## Table of indium-doped crystals with change in volume per atom, substitution energy and distance to the site's neighbours

I computed change in volume per atom, substitution energy and distance to the site's neighbours for 11 indium-doped crystals with PET-MAD-S 1.6, using UPET. The results are in the table.

```
crystal,crystal structure,defect,change in volume (%),substitution energy (eV),mean distance to neighbours (Å)
HfNbO4,P-4m2,"In-doped, cell of 24 atoms",1.093,4.35,2.11
Ag3Au,I4/mmm,"In-doped, cell of 32 atoms",0.462,0.07,2.94
NaAu2,cubic Laves,"In-doped, cell of 24 atoms",1.062,0.02,2.76
MgGa2O4,spinel,"In-doped, cell of 28 atoms",2.763,1.12,2.14
SiSnC,P3m1,"In-doped, cell of 24 atoms",0.514,0.24,2.27
Mo3Si,Fm-3m,"In-doped, cell of 32 atoms",2.006,1.72,2.76
YNi2Si2,I4/mmm,"In-doped, cell of 25 atoms",3.126,1.68,2.54
Si3Ge4,R3m,"In-doped, cell of 42 atoms",1.264,0.76,2.56
Mg2CdAsP,P3m1,"In-doped, cell of 30 atoms",0.539,0.23,2.63
Li2ZnGe,F-43m,"In-doped, cell of 32 atoms",4.199,0.95,2.79
Zr3Au,Pm-3n,"In-doped, cell of 32 atoms",0.860,0.39,3.12
```

Of all entries, In-doped HfNbO4 has the highest substitution energy (4.35 eV) and In-doped NaAu2 the lowest (0.02 eV). The substitution energy and the change in volume per atom tend to rise together in this table. One exception: In-doped HfNbO4 has a higher substitution energy than In-doped Li2ZnGe, 4.35 eV against 0.95 eV, but its change in volume per atom is smaller, 1.093 % against 4.199 %. I split the table: 3 crystals contain gold, with a mean substitution energy of 0.16 eV. The rest have a mean of 1.38 eV.